How films with (11-20) faces compare in mean nearest-neighbour distance and surface energy

Here are 14 films with (11-20) faces with their mean nearest-neighbour distance and surface energy. Every value comes from a PET-OMAD-S calculation run in UPET 0.3.1.

| crystal | crystal structure | film | mean nearest-neighbour distance (Å) | surface energy (J/m²) |
|---|---|---|---|---|
| Al2AsP(11-20) | R3m | 7.9 Å | 2.373 | 0.9 |
| Si3C(11-20) | R3m | 8.5 Å | 1.993 | 1.0 |
| Ga3In2As5(11-20) | R3m | 8.2 Å | 2.480 | 0.5 |
| In2PN(11-20) | P3m1 | 9.5 Å | 2.221 | 0.5 |
| ZrNb3C4(11-20) | R-3m | 8.0 Å | 2.146 | 3.3 |
| MgTe(11-20) | wurtzite | 11.4 Å | 2.745 | 0.3 |
| NbN(11-20) | WC type | 4.4 Å | 2.083 | 2.9 |
| LiCuPb(11-20) | P6_3/mmc | 7.0 Å | 2.709 | 0.7 |
| Ga2SbP(11-20) | R3m | 6.2 Å | 2.414 | 0.6 |
| GaAs(11-20) | wurtzite | 10.0 Å | 2.433 | 0.6 |
| TiSiC2(11-20) | P3m1 | 4.9 Å | 1.870 | 2.1 |
| LuYO3(11-20) | P-3m1 | 7.2 Å | 2.152 | 1.3 |
| V2SiC(11-20) | R-3m | 8.6 Å | 2.106 | 2.7 |
| TiS(11-20) | WC type | 9.7 Å | 2.408 | 1.8 |

- No crystal in the table exceeds the mean nearest-neighbour distance of MgTe(11-20), at 2.745 Å, and none falls below that of TiSiC2(11-20), at 1.870 Å.
- A larger mean nearest-neighbour distance mostly comes with a lower surface energy.
- Compare LiCuPb(11-20) with In2PN(11-20). LiCuPb(11-20) has a larger mean nearest-neighbour distance, 2.709 Å against 2.221 Å, and still its surface energy, at 0.7 J/m², is higher than that of In2PN(11-20), at 0.5 J/m².
- Although the mean nearest-neighbour distance of ZrNb3C4(11-20) (2.146 Å) is close to that of LuYO3(11-20) (2.152 Å), the two differ clearly in surface energy: 3.3 J/m² for ZrNb3C4(11-20), 1.3 J/m² for LuYO3(11-20).